Screening results: net spin moments per atom for crystals that contain cobalt

This table brings together the net spin moments per atom of 6 crystals that contain cobalt. The numbers come from calculations with r2SCAN in VASP 6.6.1. All calculations start from structures relaxed earlier with PBEsol. The mean atomic mass listed for each crystal is fixed by its formula and is not an outcome of the calculations.

```
crystal             mean atomic mass (u)  net moment per atom (μB)
Co5NiSi3Ge3 (Imm2)                    55                     0.306
Al3CoNi2 (P4/mmm)                     43                     0.093
CoPtF6 (R-3)                          46                     0.375
Al3Co (R-3m)                          35                     0.213
Fe5Co3Pd2 (P4/mmm)                    67                     2.101
Ta4Co7Ni (C2/m)                      100                     0.865
```

Crystals with a higher mean atomic mass mostly have a larger net spin moment per atom as well, though the trend is not strict. Not every crystal fits, though. Co5NiSi3Ge3 has a mean atomic mass of 55 u against 46 u for CoPtF6, but its net spin moment per atom, at 0.306 μB, is smaller than the 0.375 μB of CoPtF6. At the top of the range, the net spin moment per atom of Fe5Co3Pd2 is largest, at 2.101 μB. At the bottom sits Al3CoNi2, with 0.093 μB.